# Calculated distance to the site's neighbours and change in volume per atom of phosphorus-doped crystals

For 9 phosphorus-doped crystals, I calculated the distance to the site's neighbours and change in volume per atom with r2SCAN+rVV10, using the unnamed code. The values are collected below.

| crystal | crystal structure | defect | mean distance to neighbours (Å) | change in volume (%) |
|---|---|---|---|---|
| Ge4SnTe4Se | R3m | P-doped, cell of 30 atoms | 2.48 | -3.448 |
| GaInTe2 | I4/mcm | P-doped, cell of 32 atoms | 2.37 | -3.282 |
| Bi4Te3 | R-3m | P-doped, cell of 28 atoms | 2.75 | -1.951 |
| Hf2PtS6 | P-3m1 | P-doped, cell of 36 atoms | 2.54 | -1.581 |
| GeS | Pnma | P-doped, cell of 32 atoms | 2.39 | -1.141 |
| Si4GeSn | P3m1 | P-doped, cell of 24 atoms | 2.39 | -0.595 |
| Cu2O | Pn-3m | P-doped, cell of 48 atoms | 1.97 | -0.140 |
| CuInS2 | I-42d | P-doped, cell of 32 atoms | 2.35 | 0.067 |
| ZnGaNO | Pca2_1 | P-doped, cell of 32 atoms | 2.23 | 3.865 |

The largest change in volume per atom in the table belongs to P-doped ZnGaNO (3.865 %), and the smallest to P-doped Ge4SnTe4Se (-3.448 %). On the whole, the distance to the site's neighbours runs against the change in volume per atom: where the change in volume per atom is larger, the distance to the site's neighbours is usually smaller. An exception is P-doped Bi4Te3: its change in volume per atom (-1.951 %) is larger than that of P-doped Ge4SnTe4Se (-3.448 %), yet its distance to the site's neighbours (2.75 Å) is larger than that of P-doped Ge4SnTe4Se (2.48 Å). P-doped Hf2PtS6 and P-doped GaInTe2 form a further exception: P-doped Hf2PtS6 has the larger change in volume per atom (-1.581 % against -3.282 %), yet its distance to the site's neighbours of 2.54 Å is larger than the 2.37 Å of P-doped GaInTe2.